Calculated degree of spin polarisation near the Fermi level and Fermi velocity, crystals that contain manganese

The following table holds degree of spin polarisation near the Fermi level and Fermi velocity of 10 crystals that contain manganese, as computed with PBEsol in SIESTA 5.4.2. Before these calculations, another method, PBE, relaxes the crystal structures.

| crystal | degree of spin polarisation (%) | mean Fermi velocity (×10⁵ m/s) |
|---|---|---|
| Mn2TeS (R3m) | 49 | 1.71 |
| MnGaFePt (F-43m) | 29 | 2.12 |
| NbMn2Al (Heusler) | 96 | 2.28 |
| MnFeCoNi (P4mm) | 62 | 2.60 |
| NbMnBi2 (P-3m1) | 9 | 2.89 |
| MnFeNi2 (I-4m2) | 29 | 3.08 |
| NbMnP2 (P-3m1) | 12 | 3.13 |
| MnCdTe2 (P-3m1) | 15 | 3.66 |
| Mn2PbSb (P-6m2) | 11 | 5.01 |
| MnCuAuPt (Pmm2) | 3 | 7.60 |

The degree of spin polarisation near the Fermi level spans from 3 % for MnCuAuPt to 96 % for NbMn2Al. We see a general tendency for a higher Fermi velocity to go with a lower degree of spin polarisation near the Fermi level. Compare MnCdTe2 with NbMnBi2: the Fermi velocity of MnCdTe2 is higher (3.66 ×10⁵ m/s against 2.89 ×10⁵ m/s), and still its degree of spin polarisation near the Fermi level is higher, at 15 % against 9 %.